Calculated values of electron affinity, band gap and ionisation energy for a set of single layers

This table collects 6 single layers. Their electron affinity, band gap and ionisation energy were calculated with VASP 6.6.1 at the revTPSS level. The geometries going into these calculations come from a prior relaxation with rev-vdW-DF2.

| crystal | electron affinity (eV) | band gap (eV) | ionisation energy (eV) |
|---|---|---|---|
| WS2 | 3.85 | 1.88 | 5.7 |
| WTe2 | 3.63 | 1.13 | 4.8 |
| BN | 0.95 | 4.87 | 5.8 |
| GeC | 2.62 | 2.24 | 4.9 |
| WMoTe4 | 3.72 | 1.13 | 4.8 |
| MoSe2 | 3.88 | 1.51 | 5.4 |

There is a general trend in the table for the band gap to be larger where the ionisation energy is higher. One exception is WS2. Its ionisation energy is higher than that of GeC (5.7 eV against 4.9 eV), yet its band gap is smaller (1.88 eV against 2.24 eV). Averaged over the 3 crystals that contain tungsten, the band gap is 1.38 eV. For the remaining crystals it is 2.87 eV.